## Calculated density of states near the Fermi level and work function of films with (100) faces

Below are 10 films with (100) faces with their density of states near the Fermi level and work function, each calculated in GPAW 26.7.0 using PBE.

| crystal | crystal structure | film | DOS within 0.2 eV of the Fermi level (states/eV per atom) | work function (eV) |
|---|---|---|---|---|
| GaIn5Pt3(100) | I-4m2 | 9.1 Å | 0.46 | 4.3 |
| AlNiPtAs(100) | Pmn2_1 | 5.6 Å | 0.70 | 4.8 |
| NbGa3(100) | I4/mmm | 5.7 Å | 0.75 | 4.4 |
| PdSn(100) | Pnma | 9.3 Å | 0.42 | 4.3 |
| SnSb(100) | – | 9 Å, Sn at the surface | 0.44 | 4.3 |
| Al4CuIr(100) | I422 | 6.1 Å | 0.40 | 4.3 |
| AlIr3Si2(100) | – | 8 Å, Al at the surface | 0.60 | 4.5 |
| NbW(100) | Cmmm | 9.7 Å | 1.30 | 3.9 |
| NiPdGe2(100) | Pmn2_1 | 8.8 Å | 0.50 | 4.5 |
| BaSn(100) | Cmcm | 8.1 Å | 1.13 | 3.1 |

The density of states near the Fermi level and the work function show no clear relation here. At the top in density of states near the Fermi level stands NbW(100) with 1.30 states/eV per atom, at the bottom Al4CuIr(100) with 0.40 states/eV per atom.